### Crystals of space group Imm2 that contain oxygen: calculated band gaps

I ran PBE calculations in VASP 6.6.1 for 7 crystals of space group Imm2 that contain oxygen and collected their band gaps in the table below. Unlike the calculated columns, the mean atomic mass needs nothing beyond the formula.

```
crystal    band gap (eV)  mean atomic mass (u)
SiO2                 5.5                    20
Mg8O7                2.2                    20
Si3Ge5O16            2.3                    29
NiO                  0.0                    37
CoO                  0.0                    37
CeO2                 1.9                    57
GdO                  0.0                    87
```

Crystals with a larger band gap tend to have a lower mean atomic mass, though not in every case. An example against the trend: CeO2 has a larger band gap than NiO, 1.9 eV compared with 0.0 eV, and still a higher mean atomic mass, 57 u compared with 37 u. Measured band gaps are usually larger than those calculated with PBE.